### Data on ionisation energy, minimum direct gap, surface energy and electron affinity for films that contain germanium

This table contains calculated ionisation energy, minimum direct gap, surface energy and electron affinity for 9 films that contain germanium. Method: PBEsol. Program: GPAW.

\begin{tabular}{lrrrrrr}
\hline
crystal & crystal structure & film & ionisation energy (eV) & minimum direct gap (eV) & surface energy (J/m²) & electron affinity (eV) \\
\hline
Hf2CoCuGe2(11-20) & R3m & 4.1 Å & 4.1 & 0.2 & 2.06 & 3.93 \\
GePbSeS(100) & Pmn2\_1 & 6.1 Å & 4.5 & 0.9 & 0.44 & 4.05 \\
Ge5Te3S2(010) & Cm & 8.0 Å & 4.8 & 0.8 & 0.32 & 4.11 \\
Ge3SnTe2Se2(010) & Cm & 10.3 Å & 4.6 & 0.6 & 0.37 & 4.16 \\
GeSe(11-20) & R3m & 9.8 Å & 4.7 & 0.7 & 0.40 & 4.25 \\
CdGeAsP(11-20) & R3m & 4.1 Å & 5.4 & 1.1 & 0.29 & 4.38 \\
Si2Ge3C(010) & Cm & 7.2 Å & 4.8 & 0.4 & 1.06 & 4.65 \\
GeS2(110) & I-42d & 13.8 Å & 6.6 & 2.0 & 0.60 & 4.67 \\
SiGeO4(010) & Pc & 14.1 Å & 8.0 & 3.0 & 1.57 & 5.02 \\
\hline
\end{tabular}

The largest electron affinity in the table belongs to SiGeO4(010) (5.02 eV), the smallest electron affinity to Hf2CoCuGe2(11-20) (3.93 eV). Where the electron affinity is larger, the ionisation energy is mostly higher as well. An exception is GeSe(11-20): its electron affinity is larger than that of Ge5Te3S2(010) (4.25 eV against 4.11 eV), but its ionisation energy is lower (4.7 eV against 4.8 eV).